Crystals that contain oxygen: densities of states near the Fermi level

The table lists the densities of states near the Fermi level of 11 crystals that contain oxygen, calculated with PBE in Quantum ESPRESSO 7.5. PBEsol provides the relaxed crystal structures that these calculations start from. We take the mean atomic mass from the chemical formula. No calculation is needed for it.

| crystal | mean atomic mass (u) | DOS within 0.2 eV of the Fermi level (states/eV per atom) |
|---|---|---|
| InAuO (Cmme) | 109.26 | 0.088 |
| In2O (Pn-3m) | 81.88 | 0.496 |
| Hf2TiN2O (I4/mmm) | 74.81 | 0.466 |
| NiAuO2 (P-4m2) | 71.92 | 0.621 |
| RuBiO3 (P4mm) | 71.61 | 0.482 |
| TaWO4 (Cmmm) | 71.46 | 0.494 |
| Ba2CuO3 (Immm) | 64.37 | 0.117 |
| NbSnO3 (cubic perovskite) | 51.92 | 0.407 |
| KInCu2O4 (Amm2) | 43.13 | 0.354 |
| Sr2TiNbO6 (P4/mmm) | 41.20 | 0.212 |
| V4P2O (P-6m2) | 40.24 | 1.163 |

The lowest density of states near the Fermi level belongs to InAuO (0.088 states/eV per atom), the highest density of states near the Fermi level to V4P2O (1.163 states/eV per atom). In this table, the mean atomic mass and the density of states near the Fermi level show no clear relation.

Some of these crystals exist only on paper, and calculations like these cannot show whether all of them can be made.